Point defects in crystals that contain gallium: maximum shift of a host atom and outward shift of the neighbours

The maximum shift of a host atom and outward shift of the neighbours given here for 7 point defects in crystals that contain gallium are computed values. They come from PBEsol calculations carried out with Quantum ESPRESSO.

| crystal | crystal structure | defect | max. shift of a host atom (Å) | mean outward shift of neighbours (Å) |
|---|---|---|---|---|
| Al2GaIn3As6 | P3m1 | Al vacancy (site 2 of 2), cell of 35 atoms | 2.06 | -0.56 |
| GaInAsN | P3m1 | As vacancy (next to 4 In), cell of 31 atoms | 0.35 | -0.25 |
| Ga5InP6 | Pmm2 | P vacancy (site 1 of 4), cell of 23 atoms | 0.33 | -0.17 |
| Al2GaInO6 | R3 | Ga-on-In antisite, cell of 40 atoms | 0.16 | -0.10 |
| GaInN2 | P3m1 | N vacancy (next to 1 Ga and 3 In), cell of 35 atoms | 0.17 | -0.08 |
| Ga6Sb2AsP3 | Pm | As-on-P antisite (site 2 of 3), cell of 24 atoms | 0.07 | 0.06 |
| GaP | zinc blende | Ga-on-P antisite, cell of 32 atoms | 0.06 | 0.06 |

Averaged over the 3 crystals that contain phosphorus, the outward shift of the neighbours is -0.02 Å. Averaged over the rest, it is -0.25 Å. Crystals with a larger outward shift of the neighbours tend to have a smaller maximum shift of a host atom. The trend is not strict. The N vacancy in GaInN2 and the Ga-on-In antisite in Al2GaInO6 run against this trend. The N vacancy in GaInN2 has the larger outward shift of the neighbours (-0.08 Å against -0.10 Å). Yet its maximum shift of a host atom is larger, at 0.17 Å against 0.16 Å.